# Results for single layers: band gap, electron affinity, mean nearest-neighbour distance and ionisation energy

This table gives the band gap, electron affinity, mean nearest-neighbour distance and ionisation energy of 10 single layers. All values were calculated with PBE+D3 using Quantum ESPRESSO.

| crystal | band gap (eV) | electron affinity (eV) | mean nearest-neighbour distance (Å) | ionisation energy (eV) |
|---|---|---|---|---|
| BN | 4.610 | 1.21 | 1.4494 | 5.82 |
| AlB3N4 | 4.057 | 1.52 | 1.5005 | 5.58 |
| MgCl2 | 6.014 | 2.25 | 2.5189 | 8.27 |
| Al3BN4 | 2.951 | 2.40 | 1.6239 | 5.35 |
| AlN | 2.908 | 2.41 | 1.8049 | 5.32 |
| CdBr2 | 3.247 | 3.94 | 2.8056 | 7.19 |
| CdCl2 | 3.935 | 4.08 | 2.6640 | 8.02 |
| GeS2 | 1.403 | 4.25 | 2.2554 | 5.65 |
| HgGeCl6 | 2.355 | 5.19 | 2.3853 | 7.55 |
| In2S3 | 1.109 | 5.76 | 2.5926 | 6.87 |

MgCl2 has the largest band gap in the table, at 6.014 eV, while the smallest band gap, 1.109 eV, belongs to In2S3. As a rule, though with some exceptions, I find a smaller electron affinity for crystals whose band gap is larger. This does not hold for CdCl2 and Al3BN4. Although the band gap of CdCl2 is larger (3.935 eV compared with 2.951 eV), its electron affinity of 4.08 eV is larger than the 2.40 eV of Al3BN4.